We calculated the volume per atom and minimum direct gap of 15 crystals of space group Pm with rev-vdW-DF2, using VASP, and the results are given below.

```
crystal      volume per atom (Å³)  minimum direct gap (eV)
W2Mo2Te5S3                   22.5                    0.336
Ge2Bi3SbTe8                  32.2                    0.443
Sn8Te3Se4S                   28.9                    0.553
ZrPtSe2S2                    21.8                    0.604
Si3Ge                        21.1                    0.610
GeSnSe2                      25.5                    0.615
Sc2BiSbTe6                   31.5                    0.665
Mg2CdSn5Se8                  27.7                    0.722
Ga8Se7S                      24.5                    0.740
WMoTe2Se2                    23.4                    1.139
W4Se5S3                      19.6                    1.208
Mo2SeS3                      18.4                    1.467
Ge3SnO4                      16.7                    1.673
Cu2C2SN2O                    15.7                    2.169
WMoO6                        12.7                    2.300
```

- As a tendency, crystals with a larger minimum direct gap showed a smaller volume per atom.
- Sc2BiSbTe6 and W2Mo2Te5S3 went against this. Sc2BiSbTe6 had the larger minimum direct gap, 0.665 eV against 0.336 eV, but its volume per atom, 31.5 Å³, was larger than the 22.5 Å³ of W2Mo2Te5S3.
- The smallest volume per atom in the table belonged to WMoO6 (12.7 Å³), the largest to Ge2Bi3SbTe8 (32.2 Å³).
- Across the table, the 3 crystals that contain oxygen had a mean volume per atom of 15.0 Å³, and the others one of 24.8 Å³.

The calculations gave no answer on whether each of these crystals can be made. Some have been described only on paper.